Using rSCAN as implemented in VASP, we obtain the band gaps of 6 crystals of space group P-3m1, shown in the table. The calculations start from structures relaxed with PBE+D3(BJ). The mean atomic mass follows from the formula alone and is not a result of the calculations.

\begin{tabular}{lrr}
\hline
crystal & band gap (eV) & mean atomic mass (u) \\
\hline
Hf2TeSe3 & 0.00 & 120.25 \\
Zr2TeSe3 & 0.00 & 91.16 \\
Zr3HfSe8 & 0.34 & 90.33 \\
Ti2TeSe3 & 0.00 & 76.71 \\
ZrSeS & 0.31 & 67.42 \\
ZrMo2O8 & 3.50 & 37.37 \\
\hline
\end{tabular}

Separating the 3 crystals that contain tellurium from the rest gives mean values of band gap of 0.00 eV and 1.38 eV, respectively. The mean atomic mass mostly decreases as the band gap increases: a larger band gap usually comes with a lower mean atomic mass. The tendency does not hold for Zr3HfSe8 and Ti2TeSe3. With a band gap of 0.34 eV, Zr3HfSe8 exceeds Ti2TeSe3 (0.00 eV) in this respect, but its mean atomic mass of 90.33 u is higher than that of Ti2TeSe3, which is 76.71 u.